### Indium-doped crystals: change in volume per atom and substitution energy

All values in the table are calculated. They cover the change in volume per atom and substitution energy of 8 indium-doped crystals and come from PBEsol runs in Quantum ESPRESSO 7.5.

| crystal | crystal structure | defect | change in volume (%) | substitution energy (eV) |
|---|---|---|---|---|
| ZnCdO2 | P3m1 | In-doped, cell of 32 atoms | -0.2 | -1.43 |
| CsCdF3 | cubic perovskite | In-doped, cell of 35 atoms | 1.1 | 0.17 |
| CdAs2 | I4_122 | In-doped, cell of 24 atoms | 1.2 | 0.18 |
| Cd2HgSeS2 | P3m1 | In-doped, cell of 24 atoms | 1.3 | 0.34 |
| Ti3Al | P6_3/mmc | In-doped, cell of 24 atoms | 1.4 | 0.52 |
| Y2Si2O7 | P2_1/m | In-doped, cell of 44 atoms | 1.9 | 7.68 |
| SiGeSn2O8 | Cmmm | In-doped, cell of 48 atoms | 2.1 | 1.77 |
| SiGe5 | P3m1 | In-doped, cell of 24 atoms | 2.4 | 0.68 |

At the top end, In-doped Y2Si2O7 reaches a substitution energy of 7.68 eV, and at the bottom end In-doped ZnCdO2 has -1.43 eV. On the whole, the change in volume per atom is larger where the substitution energy is higher. Not every pair fits. In-doped Y2Si2O7 has a substitution energy of 7.68 eV and In-doped SiGe5 one of 0.68 eV, yet the change in volume per atom of In-doped Y2Si2O7 (1.9 %) is smaller than that of In-doped SiGe5 (2.4 %). The mean substitution energy is 3.38 eV for the 3 crystals that contain silicon and -0.04 eV for the others. Each defect is neutral, and its energy assumes atoms are exchanged with the pure elements.